Volume per atom and transverse speed of sound calculated for crystals that contain strontium

For 11 crystals that contain strontium, the volume per atom and transverse speed of sound were calculated with rigid-ion Morse using LAMMPS 22 Jul 2025, and the results are collected in the table. The mean atomic mass was derived from the formula of each crystal rather than calculated.

| crystal | structure | volume per atom (Å³) | mean atomic mass (u) | transverse speed of sound (km/s) |
|---|---|---|---|---|
| SrO | P6_3/mmc | 21.0 | 52 | 1.82 |
| Ba3SrCa2O6 | P-62m | 17.5 | 56 | 2.50 |
| SrO | rock salt | 17.0 | 52 | 2.87 |
| BaSrZn2O4 | Amm2 | 14.7 | 52 | 2.56 |
| BaSrTiO4 | I4mm | 14.6 | 48 | 3.00 |
| BaSrZr2O6 | I-42m | 14.5 | 50 | 4.12 |
| Ba2SrCaSn4O12 | I4/mmm | 13.6 | 53 | 3.22 |
| BaSr3Sn4O12 | Im-3m | 13.6 | 53 | 3.74 |
| BaSrTiSnO6 | Pmmm | 13.1 | 49 | 3.83 |
| SrZnSi2O6 | C2/c | 11.7 | 31 | 3.62 |
| Sr2SiGeO6 | Pmma | 10.8 | 37 | 4.18 |

The transverse speed of sound ranged from 1.82 km/s for SrO (P6_3/mmc) to 4.18 km/s for Sr2SiGeO6, so these two crystals had the lowest and the highest transverse speed of sound in the set. The volume per atom and the transverse speed of sound mostly ran in opposite directions: crystals with a larger volume per atom generally showed a lower transverse speed of sound. Against this tendency, BaSrZr2O6 had a larger volume per atom than SrZnSi2O6 (14.5 Å³ against 11.7 Å³) but a transverse speed of sound that was higher (4.12 km/s against 3.62 km/s). BaSrTiO4 and BaSrZr2O6 had nearly the same volume per atom (14.6 Å³ and 14.5 Å³) but a clearly different transverse speed of sound: 3.00 km/s against 4.12 km/s.